# Computed outward shift of the neighbours, maximum shift of a host atom, density of states near the Fermi level and defect formation energy for point defects in crystals that contain aluminium

For 16 point defects in crystals that contain aluminium, the outward shift of the neighbours, maximum shift of a host atom, density of states near the Fermi level and defect formation energy were calculated with PBEsol. The calculations were performed with VASP, and the results are collected in the table.

| crystal | crystal structure | defect | mean outward shift of neighbours (Å) | max. shift of a host atom (Å) | DOS within 0.4 eV of the Fermi level (states/eV per atom) | defect formation energy (eV) |
|---|---|---|---|---|---|---|
| AlFe2Mo | I4/mmm | Al-on-Mo antisite, cell of 32 atoms | 0.0 | 0.02 | 0.68 | −1.1 |
| Ti2NbAl12Mo | Pmmm | Al-on-Ti antisite, cell of 32 atoms | 0.0 | 0.05 | 0.33 | 2.9 |
| Al7Cu | C2/m | Cu vacancy, cell of 31 atoms | 0.0 | 0.06 | 0.38 | 0.7 |
| TaNbAl6 | C2/m | Al vacancy (next to 8 Al, 2 Nb and 2 Ta), cell of 23 atoms | 0.0 | 0.07 | 0.36 | 2.4 |
| AlPt | CsCl type | Pt vacancy, cell of 31 atoms | −0.1 | 0.07 | 0.36 | 1.3 |
| La2Al3Si | P-6m2 | Si vacancy, cell of 23 atoms | −0.1 | 0.09 | 0.61 | 2.4 |
| ZrAl2 | P6_3/mmc | Zr vacancy, cell of 35 atoms | 0.0 | 0.11 | 0.37 | 1.5 |
| Ta3AlC2 | P6_3/mmc | C-on-Al antisite, cell of 48 atoms | −0.1 | 0.12 | 0.25 | 5.0 |
| Al9CuAgIr | P4mm | Al vacancy (next to 8 Al and 4 Ir), cell of 23 atoms | −0.1 | 0.16 | 0.32 | 0.3 |
| Al7Co | P-6m2 | Co-on-Al antisite (site 4 of 4), cell of 32 atoms | −0.1 | 0.17 | 0.50 | 0.0 |
| AlIn2P3 | P-3m1 | In-on-P antisite (next to 6 In), cell of 24 atoms | 0.2 | 0.18 | 0.33 | 0.6 |
| CaAl2 | cubic Laves | Ca vacancy, cell of 23 atoms | 0.0 | 0.20 | 0.54 | 2.3 |
| Al8CuPtW2 | P4/mmm | Pt-on-Al antisite, cell of 24 atoms | −0.1 | 0.20 | 0.34 | 1.0 |
| Al3Ru2 | I4/mmm | Al vacancy (next to 9 Al and 5 Ru), cell of 24 atoms | 0.0 | 0.21 | 0.46 | 3.1 |
| AlGaPN | Pmm2 | Ga-on-P antisite, cell of 32 atoms | 0.1 | 0.34 | 0.15 | 2.3 |
| Al5Ni2 | C2/m | Al vacancy (next to 8 Al and 5 Ni), cell of 27 atoms | 0.0 | 0.52 | 0.36 | 0.4 |

No clear relation between the density of states near the Fermi level and the maximum shift of a host atom is apparent in this table. The largest maximum shift of a host atom in the table is found for the Al vacancy in Al5Ni2, at 0.52 Å, and the smallest for the Al-on-Mo antisite in AlFe2Mo, at 0.02 Å.

Neutral defects were assumed throughout. The energies correspond to atoms being exchanged with the pure elements.